# Volume per atom and density of states near the Fermi level for crystals that contain iron

Covered here: 11 crystals that contain iron, each with its volume per atom and density of states near the Fermi level as calculated by PBEsol in VASP.

```
crystal,structure,volume per atom (Å³),DOS within 0.2 eV of the Fermi level (states/eV per atom)
HfInFeCo,F-43m,14.431,0.321
MnFeSb2O6,R3,11.895,0.344
BaFe2SbP,I4mm,19.946,0.693
Fe2SiP,Pmc2_1,11.002,0.710
AlFe3Ni3Sb,Amm2,11.999,0.794
Fe2TeC,Pmc2_1,12.230,0.798
Mn3Fe3Ge2,P-6m2,11.413,0.866
Fe6GeSnC2,P4/mmm,10.459,0.867
FePd,WC type,13.212,0.887
Fe2NiPt,Pmm2,12.140,0.890
Zr2FeNi3,R-3m,13.467,1.102
```

Values of density of states near the Fermi level range from 0.321 states/eV per atom for HfInFeCo up to 1.102 states/eV per atom for Zr2FeNi3. Here, volume per atom and density of states near the Fermi level show no consistent connection. Mean density of states near the Fermi level: 0.929 states/eV per atom for the 3 crystals that contain nickel, 0.686 states/eV per atom for the others. Close in volume per atom, at 11.895 Å³ and 11.999 Å³, the crystals MnFeSb2O6 and AlFe3Ni3Sb still differ markedly in density of states near the Fermi level, with 0.344 states/eV per atom and 0.794 states/eV per atom.